## Computed density and mean nearest-neighbour distance of selected crystals that contain hydrogen

In the table, calculated values of the density and mean nearest-neighbour distance are given for 8 crystals that contain hydrogen. The calculations were performed with UPET 0.3.1 at the PET-OMat-S level. The mean atomic mass is not a result of the calculations but follows directly from the chemical formula.

| crystal | structure | mean atomic mass (u) | density (g/cm³) | mean nearest-neighbour distance (Å) |
|---|---|---|---|---|
| Na2LiH6 | P-62m | 7 | 1.087 | 1.7364 |
| CrH2 | I4/mmm | 18 | 5.080 | 1.7899 |
| ZrSiH3 | Cmcm | 24 | 4.189 | 1.8732 |
| MgH2 | Pbcn | 9 | 1.452 | 1.9174 |
| HfH2 | fluorite | 60 | 11.405 | 2.0436 |
| K2HBrO | P2_1/m | 35 | 2.416 | 2.0834 |
| K6ZnCdH10 | I-42m | 23 | 2.095 | 2.1897 |
| Sr4H4Br3Cl | I4mm | 52 | 3.988 | 2.7345 |

The extremes of the density are given by HfH2 with 11.405 g/cm³ at the upper end and by Na2LiH6 with 1.087 g/cm³ at the lower end. Where the mean atomic mass is higher, the density is mostly higher too. A departure from this tendency is seen for K2HBrO and CrH2. Although the mean atomic mass of K2HBrO (35 u) is higher than that of CrH2 (18 u), its density is lower, at 2.416 g/cm³ against 5.080 g/cm³. For K2HBrO, the mean atomic mass is higher than for CrH2, yet the density is lower. This follows from the larger volume per atom of K2HBrO, with 24.08 Å³ against 5.89 Å³. Since density equals mean atomic mass divided by volume per atom, the heavier mass is more than compensated. The possibility of making all of these crystals is not shown by these calculations, and some of the crystals exist only on paper.